## Calculated effective hole mass and band gap of crystals that contain aluminium

For 13 crystals that contain aluminium, the effective hole mass and band gap were calculated with PBE+D3(BJ) using GPAW, and the results are given below. The crystal structures were relaxed beforehand with a different method, PBEsol. Mean atomic masses are taken from the formulas, while all other values are calculated. With PBE+D3(BJ), calculated band gaps usually come out smaller than measured values.

| crystal | structure | mean atomic mass (u) | hole mass (mₑ) | band gap (eV) |
|---|---|---|---|---|
| LaAlGaSb3 | P3m1 | 100.15 | 0.2 | 0.3 |
| Al2Ga2SbAsP2 | Pm | 56.51 | 0.2 | 0.4 |
| Al2In2SbAsP2 | Pm | 67.78 | 0.2 | 0.4 |
| Al2Ga2InSb5 | C2 | 91.70 | 0.1 | 0.6 |
| AlGa2In3N6 | P31m | 49.58 | 0.3 | 0.6 |
| Al3In2As5 | C2 | 68.52 | 0.2 | 1.0 |
| AlGaInP3 | P3m1 | 50.74 | 0.3 | 1.2 |
| AlSb | zinc blende | 74.37 | 0.2 | 1.3 |
| Al5AsP4 | Imm2 | 33.37 | 0.4 | 1.4 |
| Al3AsP2 | Imm2 | 36.30 | 0.4 | 1.5 |
| Al2InAsP2 | I-4m2 | 50.94 | 0.2 | 1.5 |
| AlGa2AsP2 | Imm2 | 50.55 | 0.2 | 1.5 |
| Al2S3 | Cc | 30.03 | 1.4 | 2.9 |

The band gap generally runs against the mean atomic mass: a higher mean atomic mass mostly comes with a smaller band gap. The tendency does not hold for AlSb and AlGa2In3N6. With 74.37 u against 49.58 u, AlSb leads in mean atomic mass, while its band gap of 1.3 eV is larger than the 0.6 eV of AlGa2In3N6. The 5 crystals that contain antimony have a mean band gap of 0.6 eV, the others a mean of 1.4 eV.